The table holds Fermi velocity and volume per atom for 10 crystals of space group Cmmm. The values come from HSE06 calculations run in the unnamed plane-wave code.

<table>
<tr><th>crystal</th><th>mean Fermi velocity (×10⁵ m/s)</th><th>volume per atom (Å³)</th></tr>
<tr><td>TaW</td><td>7.31</td><td>16.75</td></tr>
<tr><td>Ba3Co</td><td>3.97</td><td>48.25</td></tr>
<tr><td>IrW</td><td>4.84</td><td>14.92</td></tr>
<tr><td>Ta2CuRu</td><td>6.09</td><td>15.31</td></tr>
<tr><td>Ba3Ni</td><td>3.23</td><td>50.75</td></tr>
<tr><td>TaNb</td><td>6.13</td><td>17.95</td></tr>
<tr><td>VW</td><td>6.06</td><td>14.47</td></tr>
<tr><td>NbW</td><td>7.59</td><td>16.60</td></tr>
<tr><td>TiW</td><td>4.79</td><td>15.96</td></tr>
<tr><td>HfTi2N</td><td>4.95</td><td>14.76</td></tr>
</table>

Here volume per atom and Fermi velocity vary without a clear connection. Of all entries, Ba3Ni has the largest volume per atom, at 50.75 Å³, and VW the smallest, at 14.47 Å³. The mean volume per atom is 15.74 Å³ among the 5 crystals that contain tungsten and 29.40 Å³ among the rest.